The table below gives minimum optical phonon frequency and formation energy for 9 crystals that contain tin, calculated with PBE using GPAW 26.7.0.

```json
[
  {"crystal": "GeSn2Te2Se (P-3m1)", "min. optical phonon at Γ (cm⁻¹)": -57.68, "formation energy (eV/atom)": -0.256},
  {"crystal": "Ca2Sn (antifluorite)", "min. optical phonon at Γ (cm⁻¹)": 141.01, "formation energy (eV/atom)": -0.619},
  {"crystal": "BeSnAs2 (R3m)", "min. optical phonon at Γ (cm⁻¹)": 59.32, "formation energy (eV/atom)": -0.106},
  {"crystal": "HgSnAsN (P3m1)", "min. optical phonon at Γ (cm⁻¹)": 37.25, "formation energy (eV/atom)": 0.482},
  {"crystal": "GeSnS2 (R3m)", "min. optical phonon at Γ (cm⁻¹)": 59.54, "formation energy (eV/atom)": -0.311},
  {"crystal": "HfNiSn (half-Heusler)", "min. optical phonon at Γ (cm⁻¹)": 165.75, "formation energy (eV/atom)": -0.636},
  {"crystal": "SnCO4 (I-4)", "min. optical phonon at Γ (cm⁻¹)": 149.09, "formation energy (eV/atom)": -1.191},
  {"crystal": "Ni2AuSn (Heusler)", "min. optical phonon at Γ (cm⁻¹)": 127.96, "formation energy (eV/atom)": -0.103},
  {"crystal": "SrTi2SnO6 (Fm-3m)", "min. optical phonon at Γ (cm⁻¹)": -169.79, "formation energy (eV/atom)": -2.644}
]
```

We see no clear connection between the formation energy and the minimum optical phonon frequency of these crystals. Of the crystals listed, HgSnAsN has the highest formation energy (0.482 eV/atom) and SrTi2SnO6 the lowest (-2.644 eV/atom).

When a frequency in the phonon table is negative, read it as imaginary. This indicates that the crystal is not stable in the structure we computed.